### Table of estimated Vickers hardness, basal-plane lattice thermal conductivity at 300 K and bulk modulus: crystals of space group P3m1

Calculations with r2SCAN in the unnamed plane-wave code give the estimated Vickers hardness, basal-plane lattice thermal conductivity at 300 K and bulk modulus of the 6 crystals of space group P3m1 collected in the table.

```
crystal,estimated Vickers hardness (GPa),basal-plane lattice thermal conductivity at 300 K (W/(m K)),bulk modulus (GPa)
Si5Ge,10,81.8,93
AlIn2AsP2,6,38.5,70
Al3GaIn2As6,6,25.7,68
Ga5InAs6,6,24.2,69
GaIn2SbAs2,4,10.2,55
Ga2InSbAs2,5,12.1,59
```

By and large, bulk modulus and basal-plane lattice thermal conductivity at 300 K rise together in this table, with a higher bulk modulus usually meaning a higher basal-plane lattice thermal conductivity at 300 K. An exception is Ga5InAs6: its bulk modulus is higher than that of Al3GaIn2As6 (69 GPa against 68 GPa), yet its basal-plane lattice thermal conductivity at 300 K is lower (24.2 W/(m K) against 25.7 W/(m K)). No crystal in the table exceeds Si5Ge in bulk modulus, which reaches 93 GPa there, and none falls below GaIn2SbAs2, at 55 GPa.